Computed band gaps across crystals that contain hydrogen

This table covers 13 crystals that contain hydrogen. Their band gaps come from PBE calculations run in GPAW 26.7.0. All calculations use structures previously relaxed with PBEsol. The mean atomic mass comes from the chemical formula, not from the calculations.

| crystal | structure | mean atomic mass (u) | band gap (eV) |
|---|---|---|---|
| Li2H2SeO5 | P2_1 | 17 | 4.3 |
| NaCaSiHO4 | P2_1 | 20 | 4.7 |
| RbNaH2O2 | Pm | 24 | 2.7 |
| MgCdH3F | Amm2 | 26 | 2.0 |
| CeY2H9 | P-3m1 | 27 | 0.0 |
| NaAgH2O2 | Pm | 27 | 0.0 |
| YH2F | P6/mmm | 27 | 1.3 |
| Na2PtH4 | I4/mmm | 35 | 2.1 |
| K4NiPtH4 | P4/mmm | 41 | 0.2 |
| CeLu2H9 | P-3m1 | 42 | 0.0 |
| Ag2H2SeO | Pm | 52 | 0.0 |
| Cu2HIO | Pnma | 54 | 0.4 |
| GaBiTe2H2 | Pmm2 | 89 | 0.0 |

For the rest of the table the mean band gap is 0.9 eV, compared with 2.4 eV for the 4 crystals that contain sodium. Crystals with a higher mean atomic mass mostly have a smaller band gap. Cu2HIO and CeY2H9 run against this tendency: Cu2HIO has the higher mean atomic mass (54 u against 27 u), yet its band gap is larger, 0.4 eV against 0.0 eV.